We consider 9 films with (010) faces. Their minimum direct gap, ionisation energy and electron affinity were calculated at the r2SCAN level with GPAW 26.7.0 and are listed in the table.

```
crystal      crystal structure              film  minimum direct gap (eV)  ionisation energy (eV)  electron affinity (eV)
YScO3(010)              P2_1/m             7.5 Å                    3.940                     5.0                    1.20
PbF2(010)                 Pnma             3.9 Å                    5.244                     7.1                    1.87
Sr3P4(010)                Fdd2            12.9 Å                    1.140                     3.3                    2.20
BaSe2(010)                C2/c             9.6 Å                    1.222                     4.4                    3.27
SiGe(010)                   Cm   7.9 Å, H-capped                    1.383                     4.7                    3.32
Ta2O5(010)                Cmmm             6.6 Å                    3.461                     5.9                    3.50
SiGe3(010)                Imm2  19.6 Å, H-capped                    0.572                     4.3                    3.76
TaNbO5(010)             P2_1/m             3.8 Å                    3.307                     7.1                    3.87
TiGeO4(010)               Cmmm            12.9 Å                    1.739                     8.1                    6.37
```

Crystals with a larger minimum direct gap tend to have a higher ionisation energy as well, although the trend is not strict. An example that departs from the trend is YScO3(010). Its minimum direct gap of 3.940 eV lies above the 1.739 eV of TiGeO4(010), yet its ionisation energy is lower: 5.0 eV against 8.1 eV. The minimum direct gap ranges from 0.572 eV for SiGe3(010) to 5.244 eV for PbF2(010).